Calculated minimum optical phonon frequency, maximum zone-centre phonon frequency without LO shift and elastic constant C44 of crystals that contain aluminium

Below are the minimum optical phonon frequency, maximum zone-centre phonon frequency without LO shift and elastic constant C44 of 8 crystals that contain aluminium. The values are results of r2SCAN+D3(BJ) calculations carried out with VASP.

<table>
<tr><th>crystal</th><th>structure</th><th>min. optical phonon at Γ (cm⁻¹)</th><th>max. phonon at Γ, no LO shift (cm⁻¹)</th><th>C44 (GPa)</th></tr>
<tr><td>Al4PN3</td><td>P-43m</td><td>252.95</td><td>592.25</td><td>131.9</td></tr>
<tr><td>Al4TeSeS2</td><td>P3m1</td><td>22.23</td><td>472.64</td><td>8.4</td></tr>
<tr><td>Al4TeSe2S</td><td>P3m1</td><td>21.98</td><td>465.83</td><td>8.5</td></tr>
<tr><td>Al2TeSe</td><td>P6_3mc</td><td>18.36</td><td>451.33</td><td>7.4</td></tr>
<tr><td>Al3GaSb2P2</td><td>P-4m2</td><td>40.02</td><td>410.39</td><td>50.2</td></tr>
<tr><td>AlGaInAs3</td><td>P3m1</td><td>46.99</td><td>372.75</td><td>34.8</td></tr>
<tr><td>AlGaInSb3</td><td>P3m1</td><td>16.24</td><td>322.06</td><td>25.4</td></tr>
<tr><td>AlGaIn2Sb4</td><td>P3m1</td><td>28.07</td><td>316.86</td><td>21.2</td></tr>
</table>

Crystals with a higher elastic constant C44 mostly also have a higher minimum optical phonon frequency. One exception is AlGaInSb3. Its elastic constant C44 is higher than that of Al4TeSeS2 (25.4 GPa against 8.4 GPa), but its minimum optical phonon frequency, 16.24 cm⁻¹, is lower than that of Al4TeSeS2, 22.23 cm⁻¹. Of all crystals in the table, Al4PN3 has the highest elastic constant C44, at 131.9 GPa. Al2TeSe has the lowest, at 7.4 GPa.